# Films with (010) faces: surface energy and mean nearest-neighbour distance

Calculations with PET-MAD-S 1.6 in UPET 0.3.1 gave the surface energy and mean nearest-neighbour distance of 10 films with (010) faces, which are collected in the table.

| crystal | crystal structure | film | surface energy (J/m²) | mean nearest-neighbour distance (Å) |
|---|---|---|---|---|
| RbHfAgTe3(010) | P2_1/m | 4.2 Å | 0.2 | 2.892 |
| SiSn2Pb(010) | P2_1/m | 6.7 Å | 0.7 | 2.692 |
| TaNbGa6(010) | C2/m | 9.6 Å | 1.6 | 2.631 |
| SbAsTe2S(010) | C2/m | 4.0 Å | 0.1 | 2.474 |
| TiSi(010) | Pnma | 3.6 Å | 2.0 | 2.469 |
| Ga3InAs4(010) | Cm | 10.4 Å | 0.5 | 2.463 |
| Ga3AlAs4(010) | Cm | 7.9 Å | 0.6 | 2.424 |
| GaAgSeS(010) | Cc | 8.2 Å | 0.4 | 2.372 |
| CaF2(010) | Pmc2_1 | 12.5 Å | 0.8 | 2.240 |
| Na2SO4(010) | Fddd | 7.3 Å | 0.5 | 1.710 |

No clear connection between the surface energy and the mean nearest-neighbour distance is apparent in these data. Of all entries, RbHfAgTe3(010) has the largest mean nearest-neighbour distance (2.892 Å) and Na2SO4(010) the smallest (1.710 Å).